For 15 crystals of space group Cmmm that contain oxygen, the formation energy, band gap and volume per atom are given in the following table. The values were obtained from calculations with LDA in CP2K 2026.2. The mean atomic mass is not calculated in the same way as the other columns. It is obtained from the formula alone.

\begin{tabular}{lrrrr}
\hline
crystal & formation energy (eV/atom) & band gap (eV) & mean atomic mass (u) & volume per atom (Å³) \\
\hline
MgZnO2 & -2.15 & 1.83 & 30.42 & 12.149 \\
SiGeO4 & -2.51 & 3.42 & 27.45 & 8.352 \\
ZnCdO2 & -1.32 & 0.00 & 52.45 & 14.165 \\
ZrTi2O & -1.68 & 0.00 & 50.74 & 13.984 \\
TiGeO4 & -2.69 & 1.16 & 30.75 & 9.615 \\
ZrSiO4 & -3.20 & 1.25 & 30.55 & 10.053 \\
TiSiO4 & -3.17 & 0.96 & 23.32 & 8.881 \\
CaZnO2 & -2.30 & 1.64 & 34.36 & 14.582 \\
GeSnO4 & -1.88 & 1.23 & 42.56 & 10.373 \\
ZrGeO4 & -2.77 & 1.28 & 37.98 & 10.821 \\
SnSiO4 & -2.34 & 2.41 & 35.13 & 9.607 \\
InMoO4 & -1.96 & 0.00 & 45.79 & 11.843 \\
GaMoO4 & -2.14 & 0.00 & 38.28 & 10.290 \\
MoGeO4 & -2.02 & 0.00 & 38.76 & 9.931 \\
VCdO3 & -1.69 & 0.00 & 42.27 & 15.660 \\
\hline
\end{tabular}

If only the 4 crystals that contain silicon are considered, a mean band gap of 2.01 eV is obtained, compared with 0.65 eV for the remaining crystals. In general, the band gap tends to be smaller where the mean atomic mass is higher. This is a tendency, not a strict rule. The trend does not hold everywhere. Compared with TiSiO4, SnSiO4 has a higher mean atomic mass (35.13 u against 23.32 u), but its band gap is larger (2.41 eV against 0.96 eV).